## Results for point defects in crystals that contain tin: substitution energy, change in volume per atom and density of states near the Fermi level

I have now computed substitution energy, change in volume per atom and density of states near the Fermi level for 12 point defects in crystals that contain tin with LDA, running CP2K, and the results are collected in the following table.

| crystal | crystal structure | defect | substitution energy (eV) | change in volume (%) | DOS within 0.4 eV of the Fermi level (states/eV per atom) |
|---|---|---|---|---|---|
| Ge2Sn | P3m1 | In-doped, cell of 24 atoms | 0.248 | 1.66 | 0.14 |
| Si5Sn3 | P3m1 | B-doped, cell of 32 atoms | 0.535 | -2.72 | 0.09 |
| Si5Sn | P-3m1 | In-doped, cell of 36 atoms | 0.829 | 1.13 | 0.12 |
| MoSnSe4 | P-6m2 | As-doped, cell of 24 atoms | 0.896 | -1.98 | 0.30 |
| Si3Ge2Sn | P3m1 | Sb-doped, cell of 24 atoms | 0.477 | -0.10 | 0.16 |
| GeSn | P3m1 | As-doped, cell of 24 atoms | 0.225 | 0.83 | 0.17 |
| SiSn | P3m1 | Bi-doped, cell of 24 atoms | 0.624 | 0.92 | 0.19 |
| Sn2TeSeS2 | P3m1 | Br-doped, −2% biaxial strain in the (0001) plane, cell of 24 atoms | -1.429 | -0.47 | 0.25 |
| SnO | P4/nmm | Br-doped, cell of 32 atoms | 3.731 | 7.30 | 0.10 |
| Si2Ge3Sn | P3m1 | Al-doped, cell of 24 atoms | -0.001 | 0.67 | 0.12 |
| MoSnSe2S2 | P3m1 | Sb-doped, cell of 24 atoms | 0.307 | 3.63 | 0.21 |
| Ge4SnC | P3m1 | Sb-doped, cell of 24 atoms | 0.238 | 1.18 | 0.18 |

The change in volume per atom ranges from -2.72 % for B-doped Si5Sn3 to 7.30 % for Br-doped SnO. Knowing the substitution energy of a crystal here tells me little about its change in volume per atom.

The defect energies are for atoms exchanged with the pure elements, and all defects are neutral.